# Calculated shear modulus, bulk modulus and Debye temperature of crystals of space group I4mm

Below are the shear modulus, bulk modulus and Debye temperature of 7 crystals of space group I4mm. All values were calculated at the MACE-MPA-0+D3(BJ) level with MACE 0.3.16.

| crystal | shear modulus (GPa) | bulk modulus (GPa) | elastic Debye temperature (K) |
|---|---|---|---|
| Ac4BrCl3O4 | 31.6 | 80.53 | 246.0 |
| Y2Bi3SbBr2O8 | 39.8 | 84.63 | 299.4 |
| YSc7In4N12 | 128.2 | 187.59 | 668.4 |
| Na2InAgO2 | 8.4 | 41.30 | 171.3 |
| Y2BiSb3Br2O8 | 47.4 | 90.45 | 349.7 |
| SrLi2TaNbO7 | 72.7 | 118.43 | 519.3 |
| BaLaGaO4 | 58.9 | 131.84 | 403.0 |

At the upper end of the bulk modulus values is YSc7In4N12 with 187.59 GPa. At the lower end is Na2InAgO2 with 41.30 GPa. As a rule, though not without exceptions, a higher shear modulus goes together with a higher bulk modulus in this table. One departure from the trend: SrLi2TaNbO7 has a higher shear modulus than BaLaGaO4 (72.7 GPa versus 58.9 GPa), while its bulk modulus is lower (118.43 GPa versus 131.84 GPa).